**Crystals of space group P4_2/nmc that contain boron with their calculated lattice parameter c and formation energy**

Below are 10 crystals of space group P4_2/nmc that contain boron with their lattice parameter c and formation energy. The values come from PBE calculations run in VASP 6.6.1.

```
crystal  c (Å)  formation energy (eV/atom)
LuCo4B4  6.913                       -0.53
TmCo4B4  6.935                       -0.52
ErCo4B4  6.947                       -0.52
HoCo4B4  6.960                       -0.51
DyCo4B4  6.972                       -0.51
YCo4B4   6.974                       -0.51
TbCo4B4  6.985                       -0.50
ErFe4B4  6.933                       -0.46
DyNi4B4  7.025                       -0.44
YNi4B4   7.029                       -0.44
```

Among these crystals, YNi4B4 has the largest lattice parameter c (7.029 Å) and LuCo4B4 the smallest lattice parameter c (6.913 Å). As a rule here, the formation energy is higher in crystals whose lattice parameter c is larger. HoCo4B4 and ErFe4B4 go against this. Although HoCo4B4 has the larger lattice parameter c of the two (6.960 Å and 6.933 Å), its formation energy of -0.51 eV/atom is lower than the -0.46 eV/atom of ErFe4B4. The mean lattice parameter c is 6.955 Å for the 7 crystals that contain cobalt and 6.996 Å for all others.